Crystals that contain potassium: density and mean nearest-neighbour distance

For 9 crystals that contain potassium, the density and mean nearest-neighbour distance were computed at the PBE+D3(BJ) level with SIESTA. The results are collected in the table. Unlike the other values, the mean atomic mass follows from the chemical formula.

```
crystal   structure  density (g/cm³)  mean atomic mass (u)  mean nearest-neighbour distance (Å)
KAgSnF6       F-43m             3.63                    42                               2.1904
K3BrCl2        Immm             2.29                    45                               3.1425
KSr2AsI2      P-6m2             4.04                    91                               3.2835
KCaCO3F       P-6m2             2.61                    23                               1.7822
K4I3F         Pm-3m             2.94                    70                               3.3992
K2CuF4       P2_1/c             3.16                    31                               2.1272
K2AuP          Cmcm             4.76                    77                               2.8438
KAgGeF6       F-43m             3.55                    37                               2.0491
RbK5I6         C2/m             3.30                    87                               3.4832
```

Where the mean nearest-neighbour distance is larger, the mean atomic mass is, as a rule, higher too. Against this trend, the mean atomic mass of K3BrCl2 (45 u) is lower than that of K2AuP (77 u), even though the mean nearest-neighbour distance of K3BrCl2 (3.1425 Å) is larger than that of K2AuP (2.8438 Å). The largest mean nearest-neighbour distance in the table is found for RbK5I6 (3.4832 Å), the smallest for KCaCO3F (1.7822 Å).